**Films that contain antimony: calculated band gap and electron affinity**

The following table contains calculated band gap and electron affinity for 15 films that contain antimony. All calculations used r2SCAN+rVV10 and were run in VASP. The crystal structures had previously been relaxed with PBEsol.

<table>
<tr><th>crystal</th><th>crystal structure</th><th>film</th><th>band gap (eV)</th><th>electron affinity (eV)</th></tr>
<tr><td>LiSbTe2(11-20)</td><td>P-3m1</td><td>8.5 Å</td><td>0.7</td><td>4.13</td></tr>
<tr><td>ZnSnSb2(110)</td><td>I-42d</td><td>4.4 Å</td><td>0.6</td><td>4.34</td></tr>
<tr><td>In5Sb2P3(110)</td><td>–</td><td>10 Å, Sb at the surface</td><td>0.5</td><td>3.98</td></tr>
<tr><td>Sb4Te3Se3(110)</td><td>P-1</td><td>14.0 Å</td><td>0.5</td><td>4.50</td></tr>
<tr><td>Al2B3SbN6(11-20)</td><td>–</td><td>9 Å, Sb at the surface</td><td>3.4</td><td>1.77</td></tr>
<tr><td>In2SbAs(110)</td><td>–</td><td>9 Å, Sb at the surface</td><td>0.9</td><td>3.79</td></tr>
<tr><td>CaMg2Sb2(0001)</td><td>P-3m1</td><td>22.4 Å</td><td>1.4</td><td>2.64</td></tr>
<tr><td>InSb(110)</td><td>zinc blende</td><td>6.9 Å</td><td>0.3</td><td>4.48</td></tr>
<tr><td>In2SbP(11-20)</td><td>P3m1</td><td>4.4 Å</td><td>1.8</td><td>3.64</td></tr>
<tr><td>GaInSb2(11-20)</td><td>P3m1</td><td>4.5 Å</td><td>1.5</td><td>3.79</td></tr>
<tr><td>Ga4SbAsN2(11-20)</td><td>–</td><td>7 Å, Sb at the surface</td><td>0.8</td><td>4.14</td></tr>
<tr><td>AlIn2Sb2As(11-20)</td><td>P3m1</td><td>11.1 Å</td><td>0.9</td><td>4.10</td></tr>
<tr><td>K3Sb(0001)</td><td>P6_3/mmc</td><td>21.4 Å</td><td>0.8</td><td>1.67</td></tr>
<tr><td>Ca2SbCl(11-20)</td><td>P3m1</td><td>11.4 Å</td><td>1.5</td><td>2.62</td></tr>
<tr><td>Ga5Sb4As(010)</td><td>Cm</td><td>8.5 Å</td><td>0.8</td><td>3.98</td></tr>
</table>

The values of electron affinity span the interval between 1.67 eV, for K3Sb(0001), and 4.50 eV, for Sb4Te3Se3(110). In most cases, a crystal whose band gap is larger has an electron affinity that is smaller. GaInSb2(11-20) and K3Sb(0001) provide a counterexample. The band gap of GaInSb2(11-20) is larger (1.5 eV against 0.8 eV), but the electron affinity of GaInSb2(11-20) is larger (3.79 eV against 1.67 eV).